### Films that contain cobalt, with calculated maximum atomic spin moment and work function

The table lists maximum atomic spin moment and work function for 6 films that contain cobalt. All values were calculated with RPBE in GPAW 26.7.0. The crystal structures come from an earlier relaxation with PBE.

```
crystal	crystal structure	film	max. spin moment of an atom (μB)	work function (eV)
Co5Cu2(001)	–	12 Å, Cu at the surface	1.695	3.94
Co2Cu(001)	C2/m	11.3 Å	1.827	4.31
VCo2Sn(110)	Heusler	6.4 Å	0.931	4.34
CoRh(11-20)	WC type	5.3 Å	2.090	4.34
FeCo2(0001)	–	12 Å, Co at the surface	2.521	4.77
FeCoPt(0001)	–	12 Å, Pt at the surface	2.734	4.93
```

There is a tendency here. Crystals with a larger maximum atomic spin moment usually have a larger work function. An example that breaks the trend is Co2Cu(001), whose maximum atomic spin moment of 1.827 μB is larger than the 0.931 μB of VCo2Sn(110), but whose work function of 4.31 eV is smaller than the 4.34 eV of VCo2Sn(110). Maximum atomic spin moment ranges from 0.931 μB for VCo2Sn(110) to 2.734 μB for FeCoPt(0001).